Summary of shear modulus, elastic constant C44, formation energy and bulk modulus for crystals of three elements

For 17 crystals of three elements, the shear modulus, elastic constant C44, formation energy and bulk modulus were calculated in the unnamed code with r2SCAN+D3(BJ)-ATM, and the table collects the results.

```json
[
  {"crystal": "In4Bi3Sb", "structure": "P-43m", "shear modulus (GPa)": 17.0, "C44 (GPa)": 22, "formation energy (eV/atom)": -0.090, "bulk modulus (GPa)": 39.4},
  {"crystal": "In2SbP", "structure": "P-4m2", "shear modulus (GPa)": 26.9, "C44 (GPa)": 33, "formation energy (eV/atom)": -0.234, "bulk modulus (GPa)": 55.9},
  {"crystal": "TiAl2Ag", "structure": "P4/mmm", "shear modulus (GPa)": 56.4, "C44 (GPa)": 87, "formation energy (eV/atom)": -0.268, "bulk modulus (GPa)": 120.6},
  {"crystal": "Ga2SbAs", "structure": "P3m1", "shear modulus (GPa)": 38.4, "C44 (GPa)": 35, "formation energy (eV/atom)": -0.278, "bulk modulus (GPa)": 62.3},
  {"crystal": "In4SbP3", "structure": "P-43m", "shear modulus (GPa)": 30.3, "C44 (GPa)": 40, "formation energy (eV/atom)": -0.284, "bulk modulus (GPa)": 62.4},
  {"crystal": "In4SbAs3", "structure": "P-43m", "shear modulus (GPa)": 25.8, "C44 (GPa)": 34, "formation energy (eV/atom)": -0.313, "bulk modulus (GPa)": 54.8},
  {"crystal": "SnSeS", "structure": "P3m1", "shear modulus (GPa)": 20.2, "C44 (GPa)": 8, "formation energy (eV/atom)": -0.500, "bulk modulus (GPa)": 32.0},
  {"crystal": "In2TeS", "structure": "P3m1", "shear modulus (GPa)": 13.8, "C44 (GPa)": 8, "formation energy (eV/atom)": -0.556, "bulk modulus (GPa)": 24.6},
  {"crystal": "In2SeS", "structure": "P3m1", "shear modulus (GPa)": 15.3, "C44 (GPa)": 9, "formation energy (eV/atom)": -0.704, "bulk modulus (GPa)": 27.2},
  {"crystal": "Zn2SeS", "structure": "P-4m2", "shear modulus (GPa)": 32.8, "C44 (GPa)": 45, "formation energy (eV/atom)": -0.924, "bulk modulus (GPa)": 73.7},
  {"crystal": "LiAuO", "structure": "I4/mmm", "shear modulus (GPa)": 26.5, "C44 (GPa)": 16, "formation energy (eV/atom)": -1.088, "bulk modulus (GPa)": 81.7},
  {"crystal": "TaNbN2", "structure": "P-6m2", "shear modulus (GPa)": 228.7, "C44 (GPa)": 224, "formation energy (eV/atom)": -1.329, "bulk modulus (GPa)": 352.3},
  {"crystal": "Mg2SeS", "structure": "P-4m2", "shear modulus (GPa)": 19.1, "C44 (GPa)": 28, "formation energy (eV/atom)": -1.577, "bulk modulus (GPa)": 56.1},
  {"crystal": "Zn2SnO4", "structure": "spinel", "shear modulus (GPa)": 53.8, "C44 (GPa)": 83, "formation energy (eV/atom)": -1.644, "bulk modulus (GPa)": 177.5},
  {"crystal": "Sc4InN5", "structure": "I4/m", "shear modulus (GPa)": 149.5, "C44 (GPa)": 166, "formation energy (eV/atom)": -1.780, "bulk modulus (GPa)": 211.0},
  {"crystal": "SnSiO4", "structure": "P-42_1m", "shear modulus (GPa)": 142.7, "C44 (GPa)": 139, "formation energy (eV/atom)": -2.305, "bulk modulus (GPa)": 249.6},
  {"crystal": "ScAlO3", "structure": "R3c", "shear modulus (GPa)": 111.4, "C44 (GPa)": 111, "formation energy (eV/atom)": -3.576, "bulk modulus (GPa)": 198.0}
]
```

Crystals with a higher shear modulus mostly had a higher elastic constant C44 as well. A counterexample was SnSeS compared with In4Bi3Sb. Its shear modulus of 20.2 GPa exceeded the 17.0 GPa of In4Bi3Sb, but its elastic constant C44 of 8 GPa was lower than the 22 GPa of In4Bi3Sb. Taken as a group, the 5 crystals that contain sulfur averaged 20 GPa in elastic constant C44, the remaining ones 82 GPa.